**Density and lattice parameter a of crystals of the Cu3Au type**

The following table contains calculated density and lattice parameter a for 6 crystals of the Cu3Au type. The calculations used PBE+D3(BJ) as implemented in VASP 6.6.1. Unlike the other columns, the mean atomic mass is obtained directly from the formula and not from the calculations.

| crystal | mean atomic mass (u) | density (g/cm³) | a (Å) |
|---|---|---|---|
| La3Al | 110.9 | 6.279 | 4.8958 |
| La3Sn | 133.9 | 7.276 | 4.9623 |
| Cu3Au | 96.9 | 12.502 | 3.7201 |
| InAg3 | 109.6 | 10.107 | 4.1608 |
| La3In | 132.9 | 7.120 | 4.9861 |
| La3Pb | 156.0 | 8.284 | 5.0009 |

- Crystals with a higher mean atomic mass generally have a larger lattice parameter a as well.
- La3Sn and La3In are one exception. La3Sn has the higher mean atomic mass of the two, 133.9 u compared with 132.9 u, while its lattice parameter a, 4.9623 Å, is smaller than that of La3In, 4.9861 Å.
- La3Pb has the largest lattice parameter a in the table, 5.0009 Å. The smallest value, 3.7201 Å, belongs to Cu3Au.